### Mean nearest-neighbour distance and net spin moment per atom computed for crystals of space group P2/m

For this table I ran Quantum ESPRESSO with PBE on 12 crystals of space group P2/m and took their mean nearest-neighbour distance and net spin moment per atom from the output.

| crystal | mean nearest-neighbour distance (Å) | net moment per atom (μB) |
|---|---|---|
| Ti3Al2Cu | 2.7091 | 0.10 |
| Ti2FeMo | 2.5674 | 0.10 |
| Ni3Pt | 2.4981 | 0.54 |
| FeCo3Ni4 | 2.4889 | 1.29 |
| Co3Ni4Cu | 2.4799 | 0.97 |
| FeMo3N4 | 2.1309 | 0.35 |
| NbCrMo2N4 | 2.1290 | 0.08 |
| MnMo3N4 | 2.1159 | 0.18 |
| Cr2FeCoMo2B4 | 2.0773 | 0.22 |
| LiV2O4 | 1.9938 | 0.43 |
| TaNb2VO8 | 1.9742 | 0.23 |
| Ni4HCl | 1.8892 | 0.34 |

FeCo3Ni4 comes out on top in net spin moment per atom at 1.29 μB, while NbCrMo2N4 sits at the bottom with 0.08 μB. Mean nearest-neighbour distance and net spin moment per atom don't seem to be connected here in any obvious way.